Here are the calculated outward shift of the neighbours and defect formation energy of 13 point defects in crystals that contain phosphorus. Method: PET-MAD-S 1.6+D3(BJ), run in UPET 0.3.1.

| crystal | crystal structure | defect | mean outward shift of neighbours (Å) | defect formation energy (eV) |
|---|---|---|---|---|
| AlGa2As2P | I-4m2 | Al-on-Ga antisite, cell of 30 atoms | 0.00 | -0.36 |
| AlGa7As6P2 | R3 | Al-on-Ga antisite (site 2 of 3), cell of 32 atoms | 0.00 | -0.29 |
| Al3In2As3P2 | R3m | P-on-As antisite (site 2 of 3), cell of 30 atoms | -0.06 | -0.09 |
| Ga2In4As3P3 | Cm | As-on-P antisite (site 3 of 3), cell of 24 atoms | 0.05 | -0.08 |
| Al2Ga4As3P3 | P1 | Ga-on-Al antisite (next to 1 As and 3 P), cell of 36 atoms | 0.00 | 0.38 |
| Al3Ga2P5 | Imm2 | Ga-on-Al antisite (site 2 of 2), cell of 30 atoms | 0.00 | 0.39 |
| Al2Ga2SbP3 | R3m | Sb vacancy, cell of 31 atoms | -0.25 | 2.02 |
| WMoP2Cl2 | P3m1 | Cl vacancy (next to 3 W), +2.25% biaxial strain in the (0001) plane, cell of 23 atoms | -0.01 | 3.08 |
| GaP | R-3m | P-on-Ga antisite, cell of 28 atoms | -0.03 | 3.12 |
| Al4SbAs2P | P-42m | As vacancy, cell of 63 atoms | -0.34 | 3.53 |
| Al2Ga2As3P | P-4m2 | Al-on-As antisite (next to 2 Al and 2 Ga), +0.5% biaxial strain in the (001) plane, cell of 32 atoms | 0.06 | 3.61 |
| In4As3P | Amm2 | In vacancy (next to 4 As), cell of 31 atoms | -0.30 | 3.86 |
| NbP | I4_1md | P vacancy, cell of 35 atoms | 0.00 | 4.07 |

The Al-on-As antisite in Al2Ga2As3P has the largest outward shift of the neighbours, at 0.06 Å. The As vacancy in Al4SbAs2P has the smallest outward shift of the neighbours, at -0.34 Å. In this set, the defect formation energy does not follow the outward shift of the neighbours in any clear way. Defect energies are for neutral defects, with atoms exchanged with the pure elements.